Effective hole mass and formation energy across crystals that contain sulfur

Below are the effective hole mass and formation energy of 9 crystals that contain sulfur, each calculated with rev-vdW-DF2 using Quantum ESPRESSO.

```
crystal      structure  hole mass (mₑ)  formation energy (eV/atom)
Al4Se3S           P3m1            0.46                      -0.800
Pb2SeS            P4mm            0.14                      -0.608
Pb4TeSeS2           Pm            0.21                      -0.536
Ge5Sn3Se5S3         Pm            0.37                      -0.367
GeSeS           P2_1/c            0.45                      -0.298
Ge3SnTe2S2          Pm            0.73                      -0.255
Ge4TeSeS2           Cm            0.50                      -0.252
Ge2Bi2Te4S         R3m            0.85                      -0.162
Hg4Se3S            P-1            0.65                      -0.151
```

As a rule, the formation energy is higher where the effective hole mass is larger, with some exceptions. Al4Se3S and Pb4TeSeS2 do not fit the tendency. With 0.46 mₑ against 0.21 mₑ, Al4Se3S has the larger effective hole mass, while its formation energy of -0.800 eV/atom is lower than the -0.536 eV/atom of Pb4TeSeS2.